# Computed band gap, Fermi velocity, volume per atom and maximum zone-centre phonon frequency without LO shift of crystals that contain lithium

Below are r2SCAN values of band gap, Fermi velocity, volume per atom and maximum zone-centre phonon frequency without LO shift for 12 crystals that contain lithium, obtained with GPAW 26.7.0.

| crystal | structure | band gap (eV) | mean Fermi velocity (×10⁵ m/s) | volume per atom (Å³) | max. phonon at Γ, no LO shift (cm⁻¹) |
|---|---|---|---|---|---|
| Li2GaRh | F-43m | 0.0 | 8.201 | 13.204 | 436 |
| Li2Ag | P6/mmm | 0.0 | 8.660 | 16.268 | 397 |
| LiZn2Ir | Heusler | 0.0 | 9.485 | 13.363 | 384 |
| LiPd | CsCl type | 0.0 | 8.452 | 13.100 | 384 |
| LiMgCd | half-Heusler | 0.0 | 9.656 | 22.420 | 362 |
| Li3Ag | Fm-3m | 0.0 | 8.283 | 16.858 | 359 |
| LiAu | CsCl type | 0.0 | 11.826 | 14.989 | 330 |
| LiMgAgSn | F-43m | 0.0 | 8.950 | 18.704 | 304 |
| LiIn | CsCl type | 0.0 | 12.967 | 19.134 | 301 |
| LiCdPtSn | F-43m | 0.0 | 10.094 | 17.555 | 299 |
| LiInAg2 | Heusler | 0.0 | 13.051 | 17.747 | 294 |
| LiPb | Fd-3m | 0.0 | 6.524 | 25.292 | 201 |

LiPb has the largest volume per atom (25.292 Å³), LiPd the smallest (13.100 Å³). Maximum zone-centre phonon frequency without LO shift and volume per atom tend to move in opposite directions across the table. LiMgCd and LiCdPtSn run against this trend. The maximum zone-centre phonon frequency without LO shift of LiMgCd is higher (362 cm⁻¹ against 299 cm⁻¹), but its volume per atom is larger (22.420 Å³ against 17.555 Å³). The trend also fails for LiIn versus LiInAg2, where the higher maximum zone-centre phonon frequency without LO shift of LiIn (301 cm⁻¹ vs. 294 cm⁻¹) is accompanied by a larger volume per atom (19.134 Å³ vs. 17.747 Å³). For LiMgCd and Li3Ag, the maximum zone-centre phonon frequencies without LO shift are close (362 cm⁻¹, 359 cm⁻¹), the volumes per atom distinctly apart (22.420 Å³, 16.858 Å³).